**Crystals of space group Pmmn: calculated band gaps**

Here are the band gaps I calculated for 9 crystals of space group Pmmn, using PW91 as implemented in GPAW 26.7.0. The crystal structures themselves had been relaxed beforehand with PBEsol. Unlike the other columns, the mean atomic mass was not calculated but simply taken from the formula.

```
crystal    mean atomic mass (u)  band gap (eV)
Nb2O5                      38.0           1.99
Rb3AuGe4                   93.0           0.88
Ta3CuO8                    61.2           0.41
Cs3AuGe4                  110.8           0.91
NaTa3O8                    57.8           3.19
Ta3AgO8                    64.9           1.50
Ca2Mg2OF6                  23.5           4.79
LiTa3O8                    56.5           3.09
KTa3O8                     59.2           3.20
```

- Ca2Mg2OF6 comes out with the largest band gap in the table (4.79 eV), and Ta3CuO8 with the smallest band gap (0.41 eV).
- The mean atomic mass tends to move opposite to the band gap, in the sense that crystals whose band gap is larger mostly have a lower mean atomic mass.
- An example that does not follow the pattern is KTa3O8, whose band gap of 3.20 eV exceeds the 1.99 eV of Nb2O5, while the mean atomic mass of KTa3O8 (59.2 u) is higher than that of Nb2O5 (38.0 u).
- Cs3AuGe4 is likewise out of line when set next to Ta3CuO8. It has the larger band gap of the two (0.91 eV, against 0.41 eV for Ta3CuO8), while its mean atomic mass of 110.8 u is higher than the 61.2 u found for Ta3CuO8.
- With each step down the group for the one element that changes, the band gap increases, as the series LiTa3O8 3.09 eV, NaTa3O8 3.19 eV, KTa3O8 3.20 eV shows.